Calculated band gap and lattice parameter a of crystals of space group R3 that contain oxygen

Listed below are 11 crystals of space group R3 that contain oxygen with their band gap and lattice parameter a, as obtained from PBEsol calculations in SIESTA.

| crystal | band gap (eV) | a (Å) |
|---|---|---|
| ZnCuPb2O6 | 0.000 | 5.4531 |
| Li2MoSnO6 | 2.022 | 5.1655 |
| LiAgBi2O6 | 0.000 | 5.6719 |
| Zn2CdO3 | 0.262 | 5.7575 |
| ScFe2RuO6 | 0.000 | 5.0641 |
| Na2TaNbO6 | 2.492 | 5.4970 |
| LiAlSn2O6 | 2.163 | 5.2416 |
| ZnPdPb2O6 | 0.000 | 5.5713 |
| InNi2SbO6 | 0.000 | 5.2535 |
| LiHf2BiO6 | 2.823 | 5.5953 |
| ScAl2RuO6 | 0.000 | 5.0393 |

Of all entries, Zn2CdO3 has the largest lattice parameter a, 5.7575 Å, and ScAl2RuO6 the smallest lattice parameter a, 5.0393 Å. No clear relation between lattice parameter a and band gap is seen in this table.

The 3 crystals that contain zinc have a mean lattice parameter a of 5.5940 Å, the remaining ones a mean of 5.3160 Å. Although ZnPdPb2O6 and LiHf2BiO6 are close in lattice parameter a, at 5.5713 Å and 5.5953 Å, they differ clearly in band gap, at 0.000 eV and 2.823 eV.